Below are calculated values for 8 crystals that contain magnesium. The table gives the formation energy, mean nearest-neighbour distance and density, computed with PET-OMat-S in UPET. The mean atomic mass comes from the formula, not from the calculations.

\begin{tabular}{lrrrrr}
\hline
crystal & structure & formation energy (eV/atom) & mean atomic mass (u) & mean nearest-neighbour distance (Å) & density (g/cm³) \\
\hline
MgHgSe2 & R3m & -0.7100 & 95.7 & 2.632 & 5.517 \\
MgSnSe2 & R-3m & -0.7928 & 75.2 & 2.857 & 5.080 \\
LiMg14Ga & Amm2 & -0.0295 & 26.1 & 3.094 & 1.973 \\
K2MgZnH6 & Fm-3m & -0.1653 & 17.4 & 2.092 & 2.358 \\
MgCo2Sn2S2 & C2/m & -0.2415 & 63.4 & 2.408 & 5.922 \\
MgBi2 & Cmcm & -0.0324 & 147.4 & 3.142 & 8.585 \\
MgB2 & P6/mmm & -0.1233 & 15.3 & 2.019 & 2.640 \\
MgCu2S2 & I4/mmm & -0.3859 & 43.1 & 2.516 & 4.535 \\
\hline
\end{tabular}

- As a tendency, the mean nearest-neighbour distance is larger in crystals whose mean atomic mass is higher.
- Compare MgHgSe2 with LiMg14Ga. The mean atomic mass is 95.7 u for MgHgSe2 and 26.1 u for LiMg14Ga. The mean nearest-neighbour distance is 2.632 Å for MgHgSe2 and 3.094 Å for LiMg14Ga, so it is smaller for the crystal with the higher mean atomic mass.
- At the top of the range in mean nearest-neighbour distance is MgBi2, with 3.142 Å. At the bottom is MgB2, with 2.019 Å.